A comparison of crystals of space group Amm2 that contain arsenic by band gaps

For this report I calculated the band gaps of 6 crystals of space group Amm2 that contain arsenic with SCAN, using VASP 6.6.1, and the results are collected in the table. All structures were taken from an earlier relaxation with r2SCAN. I did not calculate the mean atomic mass, since it can be worked out from the chemical formula alone.

| crystal | band gap (eV) | mean atomic mass (u) |
|---|---|---|
| Al2B2AsP3 | 0.8 | 30 |
| SnAs2H5CI3 | 0.9 | 56 |
| Al3InAs4 | 1.5 | 62 |
| Al2In4B2Sb3As5 | 0.0 | 80 |
| Ca8BiAs3O2 | 1.5 | 56 |
| Ca8Bi3AsO2 | 1.2 | 75 |

I could not find any clear relation between the mean atomic mass and the band gap in this table.